The minimum optical phonon frequency and elastic constant C44 of crystals that contain antimony

The table below lists the minimum optical phonon frequency and elastic constant C44 of 8 crystals that contain antimony. All values were calculated with PET-OMat-S in UPET.

<table>
<tr><th>crystal</th><th>min. optical phonon at Γ (cm⁻¹)</th><th>C44 (GPa)</th></tr>
<tr><td>ErSbO4 (I-4m2)</td><td>130.1</td><td>35</td></tr>
<tr><td>Sr6SbPN2 (P4/mmm)</td><td>26.8</td><td>34</td></tr>
<tr><td>LiMgSb (half-Heusler)</td><td>127.5</td><td>30</td></tr>
<tr><td>Al2GaIn2Sb5 (R3m)</td><td>27.4</td><td>20</td></tr>
<tr><td>Ga2In3Sb4As (R3m)</td><td>25.8</td><td>19</td></tr>
<tr><td>Ni3Pt3Sb2 (P-4m2)</td><td>39.8</td><td>15</td></tr>
<tr><td>Sn6SbAs3 (R-3m)</td><td>25.4</td><td>6</td></tr>
<tr><td>AuSbO2 (R-3m)</td><td>−84.9</td><td>1</td></tr>
</table>

Looking at the elastic constant C44 column, ErSbO4 comes out on top with 35 GPa and AuSbO2 at the bottom with 1 GPa. In this table, a higher minimum optical phonon frequency mostly goes along with a higher elastic constant C44. One exception is Ni3Pt3Sb2 compared with Sr6SbPN2: its minimum optical phonon frequency is higher, 39.8 cm⁻¹ against 26.8 cm⁻¹, but its elastic constant C44 of 15 GPa is lower than the 34 GPa of Sr6SbPN2. By convention, the phonon frequencies in this table are given as negative when they are imaginary. A structure with such a frequency is not stable in its present form.